## Computed electron affinity, band gap and ionisation energy of selected sheets that contain oxygen

The table below lists the electron affinity, band gap and ionisation energy of 7 sheets that contain oxygen, calculated with PBE in CP2K. The calculations start from structures that had been relaxed beforehand with PBE+D3(BJ).

| crystal | form | electron affinity (eV) | band gap (eV) | ionisation energy (eV) |
|---|---|---|---|---|
| Nb2O5 | 2 layers | 6.55 | 2.74 | 9.28 |
| TaVO5 | single layer | 6.81 | 1.91 | 8.72 |
| CdMoTeO6 | single layer | 5.05 | 3.29 | 8.34 |
| PtO2 | parallel, O over O | 5.37 | 1.52 | 6.89 |
| WO2 | single layer | 5.32 | 1.41 | 6.74 |
| WMoO4 | 5 layers | 5.49 | 0.84 | 6.33 |
| NbIBrO | single layer | 4.79 | 0.79 | 5.58 |

Nb2O5 shows the highest ionisation energy in the table (9.28 eV), while the lowest belongs to NbIBrO (5.58 eV). In general, the ionisation energy tends to be higher where the band gap is larger, though not in every case. For CdMoTeO6 (band gap 3.29 eV, ionisation energy 8.34 eV) and Nb2O5 (band gap 2.74 eV, ionisation energy 9.28 eV), the tendency fails: the larger band gap belongs to CdMoTeO6, yet its ionisation energy is lower.